The following table gives calculated mean nearest-neighbour distance and density for 12 crystals of space group P-4m2. The calculations used PBEsol and were carried out with the unnamed code. The mean atomic mass is not a calculated result. It follows directly from the chemical formula.

| crystal | mean nearest-neighbour distance (Å) | density (g/cm³) | mean atomic mass (u) |
|---|---|---|---|
| YScPt2Bi2 | 2.8241 | 11.12 | 157.0 |
| LuYNi2Sb2 | 2.6909 | 8.60 | 104.1 |
| Hg2TeSe | 2.7115 | 7.98 | 151.9 |
| Ti2Co2SbAs | 2.4501 | 7.42 | 68.4 |
| AlGa7Bi8 | 2.7428 | 7.14 | 136.7 |
| Li4Ag2BiSb | 2.8514 | 6.53 | 71.8 |
| ZnPbTe2 | 2.7702 | 6.09 | 131.9 |
| ZnGaN2 | 1.9425 | 5.89 | 40.8 |
| ZnCdTe2 | 2.6833 | 5.82 | 108.2 |
| AlGa7Sb8 | 2.6478 | 5.40 | 93.1 |
| AlGa7As8 | 2.4511 | 5.10 | 69.7 |
| Al3GaIn2P6 | 2.4000 | 3.57 | 47.2 |

The mean atomic mass and the mean nearest-neighbour distance broadly increase together: where the mean atomic mass is higher, the mean nearest-neighbour distance is usually larger. One case that departs from this is Hg2TeSe, whose mean atomic mass of 151.9 u exceeds the 71.8 u of Li4Ag2BiSb, while its mean nearest-neighbour distance of 2.7115 Å is smaller than the 2.8514 Å of Li4Ag2BiSb. Moving down the group gives a mean nearest-neighbour distance that increases without exception: AlGa7As8 2.4511 Å, AlGa7Sb8 2.6478 Å, AlGa7Bi8 2.7428 Å.